**Calculated density of states near the Fermi level and change in volume per atom of point defects in crystals that contain tin**

For 10 point defects in crystals that contain tin we compute the density of states near the Fermi level and change in volume per atom with PBE+D3(BJ), using VASP, and collect the results in the table below.

```
crystal,crystal structure,defect,DOS within 0.4 eV of the Fermi level (states/eV per atom),change in volume (%)
Sn2TeSeS2,P3m1,25% As,0.413,-0.94
HfSnTeSe3,P3m1,8.33% Cl,0.243,0.67
ZrSnTe4,P-3m1,"Nb-doped, cell of 24 atoms",0.484,-1.16
ZrSnSe4,P2/m,"Nb-doped, cell of 24 atoms",0.258,-1.83
ReSnS4,P-6m2,"I-doped, cell of 24 atoms",0.454,3.14
Ge4Sn,Imm2,12.5% As,0.199,1.54
SnO,P4/nmm,25% Sb,0.204,-5.44
PtSnSe3S,P3m1,"Br-doped, cell of 24 atoms",0.249,4.13
TiSn3Se8,C2/m,6.25% Sb,0.276,4.54
TiSnSe4,P-3m1,"Nb-doped, +1% biaxial strain in the (0001) plane, cell of 24 atoms",0.327,0.64
```

Nb-doped ZrSnTe4 shows the highest density of states near the Fermi level in the table (0.484 states/eV per atom), while Ge4Sn with 12.5% As shows the lowest (0.199 states/eV per atom). The change in volume per atom does not follow the density of states near the Fermi level in any evident way here. A mean density of states near the Fermi level of 0.380 states/eV per atom characterizes the 3 crystals that contain tellurium, compared with 0.281 states/eV per atom for the others.